Calculated values, PBE in GPAW: maximum shift of a host atom, outward shift of the neighbours, defect formation energy and maximum gap near the Fermi level for 7 point defects in crystals that contain silicon, one row per crystal.

| crystal | crystal structure | defect | max. shift of a host atom (Å) | mean outward shift of neighbours (Å) | defect formation energy (eV) | max. gap near the Fermi level (eV) |
|---|---|---|---|---|---|---|
| Si3Ge | R3m | Si-on-Ge antisite, cell of 28 atoms | 0.0 | 0.0 | 0.0 | 0.64 |
| Si5Ge | P3m1 | Ge-on-Si antisite (site 4 of 10), cell of 48 atoms | 0.0 | 0.0 | 0.1 | 0.52 |
| Si7Ge | Cm | Ge-on-Si antisite (site 7 of 7), cell of 32 atoms | 0.0 | 0.0 | -0.2 | 0.36 |
| Si5Sn3 | P-43m | Sn-on-Si antisite (next to 1 Si and 3 Sn), cell of 32 atoms | 0.2 | 0.2 | 0.3 | 0.34 |
| Si3Ge3N8 | Pm | Ge vacancy (site 1 of 3), cell of 27 atoms | 0.2 | 0.0 | 8.5 | 2.19 |
| SiC | R3m | Si vacancy (site 3 of 5), cell of 39 atoms | 0.3 | 0.3 | 6.3 | 0.72 |
| Si6GeC5 | P31m | Ge-on-C antisite (site 1 of 2), cell of 36 atoms | 0.3 | 0.3 | 3.8 | 0.73 |

I get the smallest maximum gap near the Fermi level for the Sn-on-Si antisite in Si5Sn3 (0.34 eV) and the largest maximum gap near the Fermi level for the Ge vacancy in Si3Ge3N8 (2.19 eV). I see a tendency for the defect formation energy to be higher where the maximum gap near the Fermi level is larger. I note the Si-on-Ge antisite in Si3Ge as an exception. Against the Sn-on-Si antisite in Si5Sn3, it has the larger maximum gap near the Fermi level (0.64 eV against 0.34 eV), while its defect formation energy is lower (0.0 eV against 0.3 eV).

All defects are neutral, and the energies are for atoms exchanged with the pure elements.